For this sheet I ran PBE calculations in CP2K on 11 films that contain lithium. The table gives the resulting ionisation energy, electron affinity and band gap. All structures were first relaxed with PBEsol, and I used them as they were.

```
crystal           crystal structure    film  ionisation energy (eV)  electron affinity (eV)  band gap (eV)
Li2NbBiO6(11-20)                R-3  10.4 Å                    7.30                     6.3           1.02
LiAsSe2(110)                   C2/m   5.4 Å                    5.12                     4.7           0.43
RbLiF2(001)                    C2/c  11.6 Å                    6.00                     0.8           5.21
LiMgN(001)                     Pnma   7.5 Å                    2.72                     2.5           0.18
LiGaO2(11-20)                  R-3m   5.8 Å                    6.05                     3.5           2.57
Li3P(10-10)                P6_3/mmc  10.9 Å                    3.94                     3.6           0.37
LiBr(10-10)                wurtzite  10.7 Å                    7.08                     2.2           4.93
Li3Bi(0001)                P6_3/mmc  16.9 Å                    2.97                     2.4           0.56
LiAlS2(11-20)                  P3m1   5.6 Å                    6.44                     3.6           2.87
Li2BrCl(11-20)                 P3m1   4.0 Å                    7.63                     2.1           5.54
Li2ScInO4(100)                I-4m2   6.4 Å                    5.34                     2.7           2.61
```

The ionisation energy ranges from 2.72 eV for LiMgN(001) up to 7.63 eV for Li2BrCl(11-20). Crystals with a larger band gap mostly have a higher ionisation energy as well. One counterexample is RbLiF2(001) compared with Li2NbBiO6(11-20). Its band gap is larger (5.21 eV versus 1.02 eV), while its ionisation energy is lower (6.00 eV versus 7.30 eV).